### Calculated mean nearest-neighbour distance and band gap in films with (010) faces that contain arsenic

Here 12 films with (010) faces that contain arsenic are listed with mean nearest-neighbour distance and band gap. These values were calculated in GPAW with PBE.

| crystal | crystal structure | film | mean nearest-neighbour distance (Å) | band gap (eV) |
|---|---|---|---|---|
| WMoSi2As2(010) | – | 8 Å, As at the surface | 2.6392 | 0.0 |
| NbAs2(010) | C2/m | 5.1 Å | 2.6017 | 0.0 |
| Ba6AlSn2As3(010) | – | 8 Å, Sn at the surface | 3.0802 | 0.0 |
| Ga3InAs4(010) | Cm | 6.2 Å | 2.5024 | 0.9 |
| Ba6AlIn2As3(010) | – | 8 Å, In at the surface | 3.0625 | 0.0 |
| AlGa2SbAs2(010) | Imm2 | 18.8 Å | 2.5206 | 0.6 |
| Al2GaAs3(010) | Imm2 | 12.2 Å | 2.4706 | 1.0 |
| Al4InAs2P3(010) | Cm | 8.0 Å | 2.3967 | 1.3 |
| NbVAs4(010) | Cm | 10.1 Å | 2.5364 | 0.0 |
| Al2Ga2InAs5(010) | Cm | 4.1 Å | 2.4510 | 1.8 |
| Al2AsP(010) | Cm | 9.9 Å | 2.3875 | 0.9 |
| AlGa3InAs5(010) | Cm | 4.1 Å | 2.4572 | 1.7 |

At 3.0802 Å, Ba6AlSn2As3(010) has the largest mean nearest-neighbour distance in the table. At the other end stands Al2AsP(010), with 2.3875 Å. The table shows a tendency. As the band gap grows, the mean nearest-neighbour distance mostly falls. The tendency fails for AlGa3InAs5(010) and Al2AsP(010). The band gap is 1.7 eV for AlGa3InAs5(010) and 0.9 eV for Al2AsP(010). The mean nearest-neighbour distance is 2.4572 Å for AlGa3InAs5(010) and 2.3875 Å for Al2AsP(010), so that of AlGa3InAs5(010) is larger.